## Mean nearest-neighbour distance and minimum optical phonon frequency of crystals that contain boron from calculation

Using UPET 0.3.1 with PET-OMAD-S, we calculated the mean nearest-neighbour distance and minimum optical phonon frequency of 12 crystals that contain boron, and the results are collected in the table. Only the formula is needed for the mean atomic mass, so it is not a result of the calculations.

```
crystal          mean nearest-neighbour distance (Å)  mean atomic mass (u)  min. optical phonon at Γ (cm⁻¹)
B3PN2 (Imm2)                                   1.644                 15.24                              369
InB2N3 (Cmc2_1)                                1.671                 29.74                               94
Y2AlBN4 (Cm)                                   1.779                 33.95                             −522
AgB3P3 (Pm)                                    1.834                 33.32                             −132
Sc2BN3 (C2/m)                                  1.889                 23.79                             −463
MoB2 (P6/mmm)                                  1.960                 39.19                              304
Sr2BN2Cl (R-3m)                                2.022                 41.59                               50
AuBS2 (I-42d)                                  2.076                 67.97                               20
Cr2B (I4/mcm)                                  2.155                 38.27                             −141
Al5B2P7 (R3m)                                  2.192                 26.67                               55
Ga4BAs5 (R3m)                                  2.330                 66.43                               44
AlInB4Sb6 (Cm)                                 2.346                 76.30                               40
```

Between minimum optical phonon frequency and mean atomic mass, the table shows no evident link. Values of minimum optical phonon frequency range from −522 cm⁻¹ for Y2AlBN4 up to 369 cm⁻¹ for B3PN2. Phonon frequencies below zero in the table are imaginary frequencies. Their presence means the structure cannot be stable as it stands.